For 14 crystals of space group P6_3/mmc, the volume per atom and net spin moment per atom were calculated with PBE+U using VASP 6.6.1, and the results are collected below.

| crystal | volume per atom (Å³) | net moment per atom (μB) |
|---|---|---|
| Cs3Fe2F9 | 19.7 | 0.71 |
| Cs3Ni2F9 | 18.9 | 0.43 |
| Rb3Cr2F9 | 17.5 | 0.00 |
| Cs3Mn2FeF9 | 17.5 | 0.00 |
| Cs2RbCo3F9 | 16.1 | 0.40 |
| Rb3MgMn2F9 | 15.8 | 0.00 |
| RbK2Fe3F9 | 15.4 | 0.53 |
| Rb3Mg2NiF9 | 14.7 | 0.13 |
| Ba3Mn2MoO9 | 13.9 | 0.53 |
| GdNi5Ge | 13.6 | 0.96 |
| Sr3Mn2MoO9 | 13.0 | 0.53 |
| Sr3Cr2MoO9 | 12.7 | 0.00 |
| Mg4InFeO7 | 12.3 | 0.39 |
| LiCr2AgO4 | 11.9 | 0.75 |

No clear trend connects volume per atom with net spin moment per atom in this set. Cs2RbCo3F9 and Rb3MgMn2F9 have nearly the same volume per atom, 16.1 Å³ and 15.8 Å³, but their net spin moment per atom differs clearly, 0.40 μB against 0.00 μB. For the 8 crystals that contain fluorine, the mean volume per atom comes to 16.9 Å³. The other crystals average 12.9 Å³. The calculations say nothing about whether every one of these crystals can be made. Some are purely hypothetical.